For 14 films that contain aluminium the table gives ionisation energy, mean nearest-neighbour distance and band gap. The numbers were calculated with PBEsol, run in VASP 6.6.1.

```
crystal	crystal structure	film	ionisation energy (eV)	mean nearest-neighbour distance (Å)	band gap (eV)
AlGaIn3As5(11-20)	R3m	6.3 Å	5.1	2.52	0.351
Al2InAs3(11-20)	P3m1	6.2 Å	5.3	2.48	0.331
Al2GaIn3As3P3(010)	Cm	6.1 Å	5.2	2.42	0.430
AlGaIn3P5(11-20)	R3m	8.1 Å	5.4	2.41	1.291
AlInP2(010)	Pmc2_1	13.8 Å	5.4	2.41	1.370
AlAs(110)	zinc blende	4.0 Å	5.7	2.40	1.854
Al2S3(0001)	R-3c	10.9 Å	7.0	2.35	1.319
AlGa3As2P2(11-20)	R3m	3.9 Å	5.5	2.33	1.709
Al4GaP5(100)	I-4	8.6 Å	5.6	2.32	0.640
Sc5Al3Ga2N10(11-20)	–	8 Å, Ga at the surface	3.8	2.05	0.518
YAlO3(11-20)	–	8 Å, O at the surface	6.5	1.93	3.987
AlGaInN3(11-20)	P3m1	6.5 Å	5.5	1.89	1.168
InAlN2(100)	Pna2_1	5.7 Å	5.5	1.87	1.303
Al2GaN3(11-20)	P3m1	9.4 Å	5.7	1.86	2.216
```

The band gap spans from Al2InAs3(11-20), at 0.331 eV, to YAlO3(11-20), at 3.987 eV. As the ionisation energy goes up, the band gap mostly goes up with it. Al4GaP5(100) breaks this: its ionisation energy is higher than that of AlInP2(010), 5.6 eV against 5.4 eV, yet its band gap is smaller, 0.640 eV against 1.370 eV. A further case that does not fit is Al2InAs3(11-20) against Sc5Al3Ga2N10(11-20). Here Al2InAs3(11-20) has the higher ionisation energy, 5.3 eV to 3.8 eV, but its band gap is smaller, 0.331 eV to 0.518 eV. Averaged over the 7 crystals that contain indium, the band gap is 0.892 eV, against 1.749 eV for the rest.